The table gives the density, formation energy and lattice parameter a calculated for 6 crystals of space group R32 that contain phosphorus. The calculations were performed with VASP at the r2SCAN level.

```
crystal  density (g/cm³)  formation energy (eV/atom)   a (Å)
Mo3As2P              8.3                       -0.40  5.7416
Mo3AsP2              7.8                       -0.54  5.6753
Mo3P2C               7.6                       -0.35  5.4492
W3P2N               13.2                       -0.10  5.4403
Mo3PC2               8.0                       -0.17  5.2753
W3PN2               14.2                        0.00  5.2483
```

- Among the crystals considered, W3PN2 has the highest density, at 14.2 g/cm³, while the lowest density, 7.6 g/cm³, is obtained for Mo3P2C.
- A tendency for the formation energy to be higher in crystals whose density is higher can be seen in the table.
- An exception is found for Mo3As2P and Mo3P2C. The density of Mo3As2P is higher (8.3 g/cm³ against 7.6 g/cm³), yet its formation energy is lower (-0.40 eV/atom against -0.35 eV/atom).